# Comparison of sheets that contain sulfur by mean nearest-neighbour distance and electron affinity

This entry collects 18 sheets that contain sulfur. For each one, the mean nearest-neighbour distance and electron affinity were calculated with LDA, and the runs were done in CP2K.

```
crystal                       form  mean nearest-neighbour distance (Å)  electron affinity (eV)
PbS                   single layer                                2.614                     3.1
SnS2                      2 layers                                2.553                     5.5
Sb4Se5S               single layer                                2.651                     4.5
Bi4Te3S3              single layer                                2.888                     5.2
BiSbSeS2              single layer                                2.733                     5.2
Zr3Se2S4              single layer                                2.546                     5.5
AlGa2Se2S             single layer                                2.363                     3.8
GaIn2S3               single layer                                2.371                     4.4
ZrS2         turned 180°, S over S                                2.528                     5.8
AlS                   single layer                                2.290                     3.6
In12TeSe10S           single layer                                2.612                     4.4
Al2SeS                single layer                                2.361                     4.1
Mo3Se2S4              single layer                                2.410                     4.0
TiS2                      2 layers                                2.381                     6.3
MoS3                  single layer                                2.184                     5.6
InS                       3 layers                                2.502                     4.9
MoS2                      5 layers                                2.386                     4.5
GaS                       2 layers                                2.313                     4.0
```

The mean nearest-neighbour distance spans a range from 2.184 Å for MoS3 up to 2.888 Å for Bi4Te3S3, which mark the smallest and largest values in the set. In this table the electron affinity and the mean nearest-neighbour distance show no clear relation to each other.